**Calculated volume per atom and density of crystals of space group Cmmm**

The table below lists the volume per atom and density of 9 crystals of space group Cmmm, calculated with rigid-ion Morse in LAMMPS. Mean atomic mass in the table comes from the chemical formula, not from the calculations.

| crystal | volume per atom (Å³) | density (g/cm³) | mean atomic mass (u) |
|---|---|---|---|
| Ti3GeO8 | 10.2 | 4.7 | 28.69 |
| Sr2CaTi3O9 | 11.8 | 4.7 | 33.53 |
| CoNi3O4 | 9.3 | 6.7 | 37.38 |
| TiSn3O8 | 11.6 | 6.4 | 44.33 |
| Zn2SnO4 | 11.6 | 6.4 | 44.78 |
| ZrSnO4 | 12.4 | 6.1 | 45.66 |
| Sr3ZrSn2O9 | 13.8 | 5.9 | 49.03 |
| Ba4MgZr5O15 | 14.6 | 5.8 | 50.79 |
| Ba3Ti2SnO9 | 13.2 | 6.5 | 51.36 |

The largest volume per atom in the table belongs to Ba4MgZr5O15 (14.6 Å³), the smallest to CoNi3O4 (9.3 Å³). By and large, volume per atom increases along with mean atomic mass across these crystals. Compare TiSn3O8 with Sr2CaTi3O9. The mean atomic mass of TiSn3O8 is higher (44.33 u against 33.53 u), yet its volume per atom (11.6 Å³) is smaller than that of Sr2CaTi3O9 (11.8 Å³).